The density and effective hole mass in this table belong to 12 crystals of space group C2/m and result from calculations with r2SCAN+D3(BJ) in VASP.

\begin{tabular}{lrr}
\hline
crystal & density (g/cm³) & hole mass (mₑ) \\
\hline
Bi2TeSeS & 7.27 & 0.260 \\
MoTeSe & 7.24 & 1.175 \\
ZrHf3Se8 & 6.91 & 0.539 \\
BiI & 6.82 & 0.495 \\
Pt3SnS8 & 6.67 & 1.097 \\
ZrHfSe4 & 6.41 & 0.324 \\
PtSnS4 & 5.79 & 0.529 \\
TeI & 5.40 & 1.067 \\
In4Se3S & 5.23 & 0.264 \\
Hf2TiS6 & 5.21 & 0.691 \\
Sc6Te7Se2 & 5.06 & 0.317 \\
Zn3Bi2S2Cl8 & 4.51 & 1.559 \\
\hline
\end{tabular}

Bi2TeSeS has the highest density in the table, 7.27 g/cm³, and Zn3Bi2S2Cl8 has the lowest, 4.51 g/cm³. The effective hole mass and the density show no clear relation in this table.